Calculated values of the density and volume per atom for 11 crystals that contain lead are collected in the table. The calculations used WC in GPAW. The mean atomic mass is not a result of the calculations. It follows directly from the formula.

\begin{tabular}{lrrrr}
\hline
crystal & structure & mean atomic mass (u) & density (g/cm³) & volume per atom (Å³) \\
\hline
Au2Pb & cubic Laves & 200.4 & 15.63 & 21.3 \\
Mg2Pb & antifluorite & 85.3 & 5.34 & 26.5 \\
GeSn2Pb & P3m1 & 129.3 & 6.53 & 32.9 \\
RuPbAsP & P3m1 & 103.5 & 7.47 & 23.0 \\
LiPb & CsCl type & 107.1 & 8.13 & 21.9 \\
Si3Ge6SnPb2 & P31m & 87.8 & 5.69 & 25.6 \\
RhPbAsP & P3m1 & 104.0 & 7.42 & 23.3 \\
NbPb2 & P6\_222 & 169.1 & 12.45 & 22.6 \\
Cu2PbO2 & I4\_1/amd & 73.3 & 8.28 & 14.7 \\
PbO & CsCl type & 111.6 & 11.78 & 15.7 \\
SnPb2S3 & Immm & 104.9 & 6.98 & 24.9 \\
\hline
\end{tabular}

On the whole, the density is lower where the volume per atom is larger. Au2Pb goes against this tendency. Its volume per atom is larger than that of Cu2PbO2 (21.3 Å³ against 14.7 Å³), yet its density, 15.63 g/cm³, is higher than the 8.28 g/cm³ of Cu2PbO2.

The mean atomic mass of Au2Pb is 200.4 u, compared with 73.3 u for Cu2PbO2. That is why Au2Pb ends up denser even with its larger volume per atom, because density is simply mean atomic mass divided by volume per atom. RuPbAsP and NbPb2 have nearly the same volume per atom (23.0 Å³ and 22.6 Å³), but clearly different values of density: 7.47 g/cm³ and 12.45 g/cm³. Of all the crystals listed, GeSn2Pb has the largest volume per atom (32.9 Å³) and Cu2PbO2 the smallest (14.7 Å³). Some of the crystals here exist only on paper, and calculations such as these do not reveal which of them can be made.